The table lists the transverse speed of sound, Poisson's ratio, formation energy and bulk modulus of 14 crystals of three elements, calculated with MACE-MPA-0 in MACE.

| crystal | structure | transverse speed of sound (km/s) | Poisson's ratio | formation energy (eV/atom) | bulk modulus (GPa) |
|---|---|---|---|---|---|
| TlCuTe2 | P-4m2 | 1.252 | 0.371 | -0.16 | 37 |
| MnCd3Se4 | Pmm2 | 1.606 | 0.359 | -0.59 | 42 |
| Al3Ga4As7 | Cm | 2.770 | 0.297 | -0.41 | 73 |
| BiAsO4 | Cmmm | 2.942 | 0.326 | -1.20 | 160 |
| YSb5O12 | R-3m | 2.959 | 0.272 | -1.85 | 94 |
| Mg2Zn5O7 | R3m | 3.065 | 0.344 | -1.91 | 126 |
| Ga3AsP2 | Imm2 | 3.103 | 0.271 | -0.41 | 78 |
| Nb6CN2 | P-3m1 | 3.106 | 0.355 | -0.70 | 241 |
| Al4As3P | Pm | 3.237 | 0.323 | -0.52 | 86 |
| Co3PdSi4 | R3 | 3.558 | 0.322 | -0.51 | 223 |
| SrTiO3 | R3m | 3.593 | 0.289 | -3.30 | 130 |
| TiAl10W | P312 | 3.869 | 0.278 | -0.19 | 129 |
| TaVP2 | Imm2 | 3.946 | 0.232 | -0.83 | 202 |
| B2CS | I-42d | 6.463 | 0.246 | -0.11 | 202 |

The transverse speed of sound mostly rises with the bulk modulus: a higher bulk modulus tends to mean a higher transverse speed of sound. Against this tendency, BiAsO4 has a higher bulk modulus than Al4As3P (160 GPa against 86 GPa) and yet a lower transverse speed of sound (2.942 km/s against 3.237 km/s). At 241 GPa, the bulk modulus of Nb6CN2 is the highest in the table. At 37 GPa, that of TlCuTe2 is the lowest.